Listed here are density, minimum direct gap and volume per atom for 8 crystals that contain sulfur. The values were obtained from calculations with SCAN in VASP 6.6.1.

| crystal | density (g/cm³) | minimum direct gap (eV) | volume per atom (Å³) |
|---|---|---|---|
| TlReS4 (I4_1/amd) | 4.822 | 1.20 | 29.777 |
| Mg4Te2SeS (P-42m) | 3.370 | 2.37 | 28.543 |
| Cd2SeS (R3m) | 5.189 | 1.04 | 26.867 |
| AgReS4 (I4_1/amd) | 4.578 | 1.40 | 25.533 |
| CaSO4 (F-43m) | 1.488 | 5.67 | 25.311 |
| SnSeS (Imma) | 5.027 | 0.66 | 25.295 |
| PbS2 (I4/mcm) | 6.395 | 1.00 | 23.484 |
| ZnS (zinc blende) | 4.180 | 2.71 | 19.356 |

The highest density in the table is found for PbS2 (6.395 g/cm³), the lowest for CaSO4 (1.488 g/cm³). Crystals with a higher density mostly have a smaller minimum direct gap. An exception is seen for Cd2SeS and SnSeS: Cd2SeS has the higher density of the two (5.189 g/cm³ against 5.027 g/cm³), yet its minimum direct gap is larger (1.04 eV against 0.66 eV).